Here are 11 crystals that contain tellurium. The density of states near the Fermi level, density and elastic constant C11 in each row come from rVV10 calculations run in the unnamed plane-wave code.

| crystal | DOS within 0.2 eV of the Fermi level (states/eV per atom) | density (g/cm³) | C11 (GPa) |
|---|---|---|---|
| Ge2Sb2Te5 (P-3m1) | 0.106 | 6.0 | 79 |
| Ga2TeSe2 (R-3m) | 0.322 | 5.7 | 88 |
| Pt2TeSe2S (P3m1) | 0.328 | 8.8 | 152 |
| Ti2TeSe2S (P3m1) | 0.411 | 4.8 | 98 |
| Ga2Te2Se (R-3m) | 0.412 | 6.0 | 71 |
| TaWTe4 (P-6m2) | 0.541 | 8.8 | 108 |
| TaMoTe2S2 (P3m1) | 0.580 | 7.2 | 141 |
| Ta5Te2 (I4/mmm) | 0.680 | 12.5 | 174 |
| ReTeS (R3m) | 0.872 | 8.8 | 102 |
| NbFeTe2Se2 (P-6m2) | 0.915 | 6.5 | 79 |
| NbTe2 (P6_3/mmc) | 1.084 | 6.8 | 88 |

- Crystals with a higher elastic constant C11 mostly have a higher density too.
- Ti2TeSe2S and NbFeTe2Se2 go against this. Ti2TeSe2S has the higher elastic constant C11, 98 GPa to 79 GPa, while its density of 4.8 g/cm³ is lower than the 6.5 g/cm³ of NbFeTe2Se2.
- Mean elastic constant C11: 141 GPa for the 3 crystals that contain tantalum, 95 GPa for all others.
- The elastic constant C11 ranges from 71 GPa for Ga2Te2Se up to 174 GPa for Ta5Te2.